Surface energy and mean nearest-neighbour distance of films that contain arsenic, calculated

Calculated values of surface energy and mean nearest-neighbour distance follow for 10 films that contain arsenic. Method: PET-OMat-S. Program: UPET 0.3.1.

| crystal | crystal structure | film | surface energy (J/m²) | mean nearest-neighbour distance (Å) |
|---|---|---|---|---|
| CaAs(10-10) | P-62m | 4.5 Å | 0.8 | 2.699 |
| NbMoAs4(100) | C2/m | 4.2 Å | 0.4 | 2.678 |
| GaIn2As2P(100) | I-4m2 | 8.4 Å | 0.5 | 2.530 |
| Ga3In2As4P(100) | I-4m2 | 8.2 Å | 0.5 | 2.506 |
| Al4GaAs5(100) | Imm2 | 4.1 Å | 0.6 | 2.419 |
| Ga2AsP(110) | I-42d | 13.7 Å | 0.6 | 2.399 |
| CaFe2AsP(100) | I4mm | 5.9 Å | 1.4 | 2.382 |
| NiAs(11-20) | NiAs type | 5.4 Å | 1.0 | 2.353 |
| Ag3AsS4(100) | Pmn2_1 | 11.6 Å | 0.2 | 2.322 |
| CuAsS(010) | Pnma | 7.5 Å | 0.4 | 2.254 |

The surface energy of CaFe2AsP(100) is the highest in the set (1.4 J/m²). The surface energy of Ag3AsS4(100) is the lowest (0.2 J/m²). No clear link between the surface energy and the mean nearest-neighbour distance appears in these results.